We used the unnamed code with PBE to calculate the volumes per atom of 8 crystals of the CsCl type that contain hydrogen. The table shows the values. The column for mean atomic mass is derived from the formula alone.

\begin{tabular}{lrr}
\hline
crystal & mean atomic mass (u) & volume per atom (Å³) \\
\hline
LiH & 4.0 & 7.9 \\
HF & 10.0 & 6.2 \\
NaH & 12.0 & 13.0 \\
MgH & 12.7 & 12.4 \\
ZnH & 33.2 & 9.9 \\
CdH & 56.7 & 13.9 \\
SnH & 59.9 & 15.4 \\
CsH & 67.0 & 28.6 \\
\hline
\end{tabular}

Crystals with a higher mean atomic mass mostly have a larger volume per atom as well. The tendency does not hold for ZnH and NaH. Although the mean atomic mass of ZnH is higher (33.2 u against 12.0 u), its volume per atom is smaller (9.9 Å³ against 13.0 Å³). The largest volume per atom in the table is that of CsH, 28.6 Å³. The smallest is that of HF, 6.2 Å³.